### Table of minimum direct gaps for crystals that contain germanium

For 8 crystals that contain germanium, the table gives the minimum direct gaps as calculated with HSE06. The calculations were run in PySCF. The crystal structures used here were relaxed beforehand with r2SCAN+rVV10. The mean atomic mass is taken from the formula of each crystal and does not come from the calculations.

```
crystal,mean atomic mass (u),minimum direct gap (eV)
Ge4TeSe2S (Pm),76,1.264
GeSe (Pnma),76,1.404
Ge2TeSe (Pmn2_1),88,1.046
Ge2As2Te5 (P-3m1),104,0.638
GeS (Pnma),52,1.724
InGeTe3 (P-31m),114,1.189
Ge4Te2SeS (Pm),82,1.131
Ge4TeSeS2 (Pm),70,1.302
```

As a general tendency, the mean atomic mass and the minimum direct gap move in opposite directions: crystals whose mean atomic mass is higher usually have a smaller minimum direct gap. This does not hold for InGeTe3 and Ge2TeSe. Although InGeTe3 has the higher mean atomic mass of the two (114 u against 88 u), its minimum direct gap is larger, at 1.189 eV against 1.046 eV.